**Band gap and effective electron mass of crystals that contain arsenic**

This page collects the calculated band gap and effective electron mass of 11 crystals that contain arsenic, obtained with PBE in CP2K 2026.2. The structures were relaxed beforehand with LDA, a different method. The mean atomic mass follows from the formula alone and was not calculated. Whether every one of these crystals can actually be made is not settled by such calculations. Some exist only on paper.

| crystal | structure | mean atomic mass (u) | band gap (eV) | electron mass (mₑ) |
|---|---|---|---|---|
| Cs2Zn2B2AsP3O16 | P1 | 32.39 | 4.531 | 0.76 |
| CsZnBAsPO8 | P1 | 34.08 | 4.108 | 0.65 |
| Cs2Zn2B2As3PO16 | P1 | 35.77 | 3.890 | 0.59 |
| CsZnBAs2O8 | P-1 | 37.46 | 3.692 | 0.54 |
| Al2AsP | R3m | 39.96 | 1.309 | 0.32 |
| In2BAsP2 | Imm2 | 62.89 | 0.303 | 0.29 |
| LuZn3As2P | P-6m2 | 78.85 | 0.774 | 0.11 |
| Ga2AsP | Pm | 61.34 | 1.196 | 0.09 |
| AlIn2AsP2 | Imm2 | 65.58 | 1.192 | 0.09 |
| LiAsSe2 | Cm | 59.95 | 0.332 | 0.07 |
| AlGa2InAs4 | Cm | 72.62 | 0.625 | 0.05 |

Band gap and effective electron mass mostly rise together: a larger band gap usually means a larger effective electron mass. Compare Ga2AsP and In2BAsP2: the band gap of Ga2AsP is larger (1.196 eV against 0.303 eV), but its effective electron mass is smaller (0.09 mₑ against 0.29 mₑ). Of the crystals, 4 contain oxygen. Their mean band gap is 4.055 eV, against 0.819 eV for the others. At 4.531 eV, the band gap of Cs2Zn2B2AsP3O16 is the largest in the table. At 0.303 eV, that of In2BAsP2 is the smallest.